# Crystals of space group P2 that contain bismuth: lattice parameter b and lattice parameter c

The data cover 10 crystals of space group P2 that contain bismuth. For each one the table gives the lattice parameter b and lattice parameter c. We calculated them with PBEsol, using VASP. These calculations do not show whether all of these crystals can be made. Some exist only on paper.

```
crystal,b (Å),c (Å)
AgAuSn6Bi2,6.60,6.71
AuPdSn6Bi2,6.56,6.69
K6BiSbO8,7.38,6.56
Na6BiSbO8,6.66,5.84
Ag6BiSbO8,7.16,5.75
AuBiTe2O8,6.63,5.39
TaNbBi2O8,5.60,5.37
Li6BiSbO8,6.19,5.20
Li6BiAsO8,6.08,5.11
TaAl2BiO8,5.50,4.94
```

Among these crystals, the lattice parameter b of K6BiSbO8 is largest, at 7.38 Å. The lattice parameter b of TaAl2BiO8 is smallest, at 5.50 Å. As a rule of thumb, a larger lattice parameter b comes with a larger lattice parameter c in this table. Some crystals do not follow it. Ag6BiSbO8 is an exception. Its lattice parameter b is larger than that of AgAuSn6Bi2 (7.16 Å against 6.60 Å). Yet its lattice parameter c is smaller: 5.75 Å against 6.71 Å. Na6BiSbO8 and AuPdSn6Bi2 are another exception. Na6BiSbO8 has the larger lattice parameter b (6.66 Å against 6.56 Å), but its lattice parameter c is smaller: 5.84 Å against 6.69 Å. The lattice parameter b increases step by step down the group: Li6BiSbO8 6.19 Å, Na6BiSbO8 6.66 Å, K6BiSbO8 7.38 Å. For the 4 crystals that contain antimony, the lattice parameter b averages 6.85 Å. For the remaining crystals it averages 6.16 Å.